Calculations with PBEsol in VASP supplied the volume per atom, density of states near the Fermi level and density shown here for 9 crystals that contain nitrogen. Unlike the other columns, the mean atomic mass comes directly from the formula, not from calculation.

| crystal | structure | volume per atom (Å³) | mean atomic mass (u) | DOS within 0.2 eV of the Fermi level (states/eV per atom) | density (g/cm³) |
|---|---|---|---|---|---|
| Hf3S3N2 | P-62m | 15.41 | 82 | 0.193 | 8.88 |
| Hf4TiN5 | I4/mmm | 11.00 | 83 | 0.340 | 12.56 |
| Zr2NO | R-3m | 11.83 | 53 | 0.391 | 7.46 |
| Ti4MoN5 | R-3m | 9.40 | 36 | 0.420 | 6.31 |
| Ta2V3CN4 | Cm | 9.48 | 58 | 0.456 | 10.20 |
| TiTaVN3 | Imm2 | 9.50 | 54 | 0.562 | 9.37 |
| Zr2Hf2N3 | R3m | 13.22 | 83 | 0.639 | 10.43 |
| RuMoN | P4/nmm | 11.65 | 70 | 0.849 | 10.03 |
| Cu2NCl | P3m1 | 14.09 | 44 | 0.932 | 5.20 |

As a rule, though not always, the entries with a higher mean atomic mass also show a higher density. Hf3S3N2 and Ta2V3CN4 run against this tendency: Hf3S3N2 has the higher mean atomic mass of the two (82 u against 58 u), yet its density is lower (8.88 g/cm³ against 10.20 g/cm³). The lower density of Hf3S3N2 comes from the room its atoms take up, 15.41 Å³ per atom against 9.48 Å³ for Ta2V3CN4. Density is mean atomic mass over volume per atom, and the larger volume outweighs the heavier atoms of Hf3S3N2.